This table collects calculated values of distance to the site's neighbours and change in volume per atom for 9 point defects in crystals that contain oxygen. The calculations used MACE-MPA-0 as implemented in MACE 0.3.16.

| crystal | crystal structure | defect | mean distance to neighbours (Å) | change in volume (%) |
|---|---|---|---|---|
| Bi2SeO2 | I4/mmm | As-doped, cell of 45 atoms | 1.99 | -0.325 |
| TiO2 | I4_1/amd | Mg-doped, cell of 30 atoms | 2.06 | -0.402 |
| HfTiO4 | Pmma | 12.5% N | 2.06 | -0.168 |
| HfO2 | rutile | 6.25% N | 2.06 | 0.270 |
| Mg2SiO4 | Imma | Cu-doped, cell of 28 atoms | 2.13 | 0.654 |
| SrSnO3 | Pnma | 12.5% In | 2.17 | 1.179 |
| ZnSnO3 | R3c | Sb-doped, cell of 40 atoms | 2.28 | 2.861 |
| In2O3 | R-3c | H-doped, cell of 40 atoms | 2.30 | 0.157 |
| MgZnO2 | P3m1 | 5.56% Cl | 2.45 | 3.212 |

The distance to the site's neighbours broadly follows the change in volume per atom. One exception is Cu-doped Mg2SiO4. Its change in volume per atom of 0.654 % exceeds the 0.157 % of H-doped In2O3, but its distance to the site's neighbours (2.13 Å) is smaller than that of H-doped In2O3 (2.30 Å). Of all crystals in the table, MgZnO2 with 5.56% Cl has the largest change in volume per atom, at 3.212 %. The smallest change in volume per atom belongs to Mg-doped TiO2, at -0.402 %.